## Data set: shear modulus, bulk modulus and Debye temperature of crystals of space group P-4m2

We calculate the shear modulus, bulk modulus and Debye temperature of 8 crystals of space group P-4m2 with LDA, running VASP, and collect the results in this table. The mean atomic mass does not come from the calculations. It follows directly from the formula.

| crystal | shear modulus (GPa) | mean atomic mass (u) | bulk modulus (GPa) | elastic Debye temperature (K) |
|---|---|---|---|---|
| B2AsN | 183.55 | 27.64 | 216.7 | 949.7 |
| SiSnC2 | 126.34 | 42.70 | 182.1 | 671.3 |
| Ti2NiPtGe2 | 77.61 | 82.46 | 173.6 | 396.3 |
| ZrTiNi2Ge2 | 90.77 | 66.96 | 165.7 | 471.2 |
| AlInP2 | 39.49 | 50.94 | 80.2 | 380.7 |
| ZnBeSe2 | 40.73 | 58.08 | 77.6 | 352.1 |
| CdHgS2 | 17.23 | 94.28 | 67.5 | 190.0 |
| HgCdTe2 | 14.88 | 142.05 | 46.5 | 150.9 |

HgCdTe2 shows the lowest bulk modulus (46.5 GPa), while B2AsN shows the highest (216.7 GPa). In most cases, a crystal whose Debye temperature is higher also has a higher bulk modulus. ZrTiNi2Ge2 and Ti2NiPtGe2 run against this tendency: ZrTiNi2Ge2 has the higher Debye temperature (471.2 K against 396.3 K), yet its bulk modulus is lower (165.7 GPa against 173.6 GPa).